## Results for crystals that contain tin: mean nearest-neighbour distance and density

For 12 crystals that contain tin, the mean nearest-neighbour distance and density were calculated with rVV10, using VASP, and are collected in the table.

| crystal | structure | mean nearest-neighbour distance (Å) | density (g/cm³) |
|---|---|---|---|
| SnSbCl | P3m1 | 2.99 | 4.8 |
| GeSn3Pb4 | P2 | 2.86 | 6.7 |
| Sn4TeS7 | P3m1 | 2.70 | 4.7 |
| SnTeS | P4_2mc | 2.62 | 4.9 |
| Ge7SnTe4 | Cm | 2.61 | 5.2 |
| NbSn2S6 | P-3m1 | 2.58 | 4.3 |
| Hf3SnS8 | P-3m1 | 2.58 | 5.5 |
| MoSnSeS3 | P3m1 | 2.56 | 4.9 |
| SiGe2Sn | P-4m2 | 2.53 | 4.6 |
| SnS2 | P4_2/nmc | 2.46 | 3.9 |
| TiSnPb2O6 | P4mm | 2.08 | 7.8 |
| ZnGe2SnO5 | P3m1 | 2.06 | 5.0 |

TiSnPb2O6 shows the highest density of the table and SnS2 the lowest. No clear relation between the density and the mean nearest-neighbour distance is seen in this table. The 6 crystals that contain sulfur have a mean density of 4.7 g/cm³, against 5.7 g/cm³ for the remaining crystals.